Volume per atom, formation energy, density and band gap for a set of crystals that contain gallium

This entry covers 6 crystals that contain gallium. Their volume per atom, formation energy, density and band gap were calculated with r2SCAN, using VASP.

| crystal | volume per atom (Å³) | formation energy (eV/atom) | density (g/cm³) | band gap (eV) |
|---|---|---|---|---|
| Ga3Sb2As (P3m1) | 26.84 | -0.27 | 5.441 | 0.000 |
| Ga2SbAs (R3m) | 25.78 | -0.31 | 5.413 | 0.000 |
| Ga2CuAuSe4 (I-4) | 23.15 | -0.48 | 6.418 | 0.150 |
| Ga4PN3 (Cm) | 13.81 | -0.07 | 5.290 | 0.000 |
| GaPO4 (P3_121) | 12.86 | -2.35 | 3.544 | 5.364 |
| GaInCu2O4 (Imm2) | 12.34 | -1.41 | 6.317 | 0.835 |

In this table, the formation energy tends to be lower where the band gap is larger.